**Table of volume per atom and formation energy for crystals of space group Pmna**

Calculations with PBEsol in the unnamed code gave the volume per atom and formation energy shown here. The table contains 6 crystals of space group Pmna.

| crystal | volume per atom (Å³) | formation energy (eV/atom) |
|---|---|---|
| HgTe5 | 30.941 | 0.1044 |
| InSb | 27.281 | 0.0735 |
| Y2MnCo2Ni | 14.789 | -0.1804 |
| SnSb | 27.581 | 0.0345 |
| ZnTe5 | 27.595 | 0.1159 |
| CdTe5 | 30.734 | 0.0794 |

The volume per atom ranges from 14.789 Å³ for Y2MnCo2Ni to 30.941 Å³ for HgTe5. In most cases, the crystal with the higher formation energy also has the larger volume per atom. Some pairs break this pattern. Against the trend, the volume per atom of InSb is smaller than that of SnSb, at 27.281 Å³ against 27.581 Å³. This holds although the formation energy of InSb is higher, at 0.0735 eV/atom against 0.0345 eV/atom. A mean volume per atom of 29.757 Å³ holds for the 3 crystals that contain tellurium. The remaining crystals give a mean of 23.217 Å³.